### Table of density and lattice parameter a for crystals of space group P4/mmm

The following table gives density and lattice parameter a for 14 crystals of space group P4/mmm, as calculated by Quantum ESPRESSO 7.5 at the vdW-DF3-opt1 level. The mean atomic mass is not a calculated result. It follows from the chemical formula.

| crystal | density (g/cm³) | a (Å) | mean atomic mass (u) |
|---|---|---|---|
| Al2CuRu3 | 8.93 | 2.962 | 70 |
| InMo3 | 9.92 | 3.318 | 101 |
| Ti3In | 6.07 | 3.314 | 65 |
| Al2CuPt3 | 13.91 | 3.155 | 117 |
| MgScNO | 3.93 | 3.103 | 25 |
| LaMgNO | 5.27 | 3.608 | 48 |
| Ta5Mo3 | 14.83 | 3.211 | 149 |
| Nb3In | 8.83 | 3.411 | 98 |
| CuPd2Sn | 10.74 | 3.996 | 99 |
| PtRu | 17.20 | 2.711 | 148 |
| Al2CuRh3 | 9.05 | 2.968 | 71 |
| Nb5Mo3 | 9.36 | 3.216 | 94 |
| Ta3In | 14.73 | 3.418 | 164 |
| Al2Ni3Cu | 7.11 | 2.911 | 49 |

There is no evident relation between mean atomic mass and lattice parameter a among these crystals. Crystals that contain aluminium (4 entries) have a mean lattice parameter a of 2.999 Å, the others one of 3.331 Å. Lattice parameter a ranges from 2.711 Å for PtRu to 3.996 Å for CuPd2Sn.